Calculated values of minimum direct gap, electron affinity, ionisation energy and mean nearest-neighbour distance are given for 7 films with (0001) faces that contain antimony. All calculations were carried out in VASP 6.6.1 at the PBEsol level.

\begin{tabular}{lrrrrrr}
\hline
crystal & crystal structure & film & minimum direct gap (eV) & electron affinity (eV) & ionisation energy (eV) & mean nearest-neighbour distance (Å) \\
\hline
CaMg2Sb2(0001) & – & 8 Å, Mg at the surface & 1.6 & 2.6 & 4.017 & 2.86 \\
YbMg2Sb2(0001) & P-3m1 & 7.4 Å & 1.6 & 2.6 & 3.954 & 2.84 \\
Sb(0001) & R-3m & 3.7 Å & 0.9 & 4.2 & 5.113 & 2.94 \\
CaCd2Sb2(0001) & – & 8 Å, Cd at the surface & 0.7 & 3.5 & 4.160 & 2.85 \\
K3Sb(0001) & P6\_3/mmc & 5.3 Å & 0.6 & 1.8 & 2.324 & 3.53 \\
Na3Sb(0001) & P6\_3/mmc & 18.9 Å & 0.5 & 2.3 & 2.833 & 3.09 \\
CaZn2Sb2(0001) & – & 8 Å, Zn at the surface & 0.3 & 4.8 & 5.074 & 2.81 \\
\hline
\end{tabular}

Crystals with a larger electron affinity tend to have a smaller mean nearest-neighbour distance. One deviation is found for Sb(0001) and YbMg2Sb2(0001). The electron affinity is 4.2 eV for Sb(0001) and 2.6 eV for YbMg2Sb2(0001), while the mean nearest-neighbour distance is 2.94 Å and 2.84 Å, so the mean nearest-neighbour distance of Sb(0001) is larger despite its larger electron affinity. The mean nearest-neighbour distance ranges from 2.81 Å for CaZn2Sb2(0001) to 3.53 Å for K3Sb(0001).